For 12 crystals that contain zirconium, minimum direct gaps were computed with CP2K 2026.2 at the PBE level and are collected below. Before the present calculations, each structure was relaxed with PBEsol. Mean atomic masses follow directly from the chemical formulae and were not computed.

| crystal | structure | minimum direct gap (eV) | mean atomic mass (u) |
|---|---|---|---|
| ZrHf2GeO8 | Amm2 | 2.6 | 54 |
| ZrHfTi2S8 | Pm | 0.5 | 52 |
| ZrSi2SnO8 | P3m1 | 3.1 | 33 |
| ZrTi2Pb3O9 | Cm | 2.4 | 64 |
| ZrSnPb2O6 | Fm-3m | 2.5 | 72 |
| Zr2HfTiSe8 | Amm2 | 0.6 | 87 |
| SrZrTiPbO6 | F-43m | 2.6 | 53 |
| ZrHf2TiO8 | P-4m2 | 2.3 | 52 |
| ZrHfPb2O6 | I4/m | 2.3 | 78 |
| ZrHfO4 | P4/mmm | 3.5 | 56 |
| ZrRuN2 | R-3m | 0.7 | 55 |
| Zr2HfTiO8 | Pmm2 | 2.3 | 45 |

Across these crystals, mean atomic mass does not follow minimum direct gap in any evident way. Across the set, minimum direct gap spans 0.5 eV (ZrHfTi2S8) to 3.5 eV (ZrHfO4).

As with any such calculation, the results leave open whether all of these crystals can be made. Several exist only on paper.